Calculated minimum direct gap, volume per atom and density of crystals that contain chlorine

Here we list 9 crystals that contain chlorine together with their minimum direct gap, volume per atom and density. The values are results of LDA calculations that we run in VASP 6.6.1.

```
crystal          structure  minimum direct gap (eV)  volume per atom (Å³)  density (g/cm³)
Na6Cr2BrClO8          P4mm                      2.7                15.069            2.971
SrClF         half-Heusler                      6.0                21.341            3.685
Na2CaH2Cl2          P4/mmm                      2.2                21.618            1.744
Li2BiCl5              I4/m                      2.1                22.662            3.665
Tl4BrCl3              Pmmm                      1.3                26.090            7.986
K2BrCl                R-3m                      4.5                30.238            2.657
KPbIBrCl              Pmmm                      0.9                39.390            4.119
RbPbIBrCl             Pmmm                      1.0                39.516            4.496
CsPbIBrCl             Pmmm                      1.0                39.773            4.863
```

- At the top of the range for minimum direct gap stands SrClF with 6.0 eV. At the bottom stands KPbIBrCl with 0.9 eV.
- Most crystals that have a larger minimum direct gap show a smaller volume per atom.
- Compare K2BrCl with Na2CaH2Cl2: K2BrCl has the larger minimum direct gap, 4.5 eV against 2.2 eV, while its volume per atom of 30.238 Å³ is larger than the 21.618 Å³ of Na2CaH2Cl2.
- For the 3 crystals that contain lead, the mean minimum direct gap is 1.0 eV. For all others it is 3.1 eV.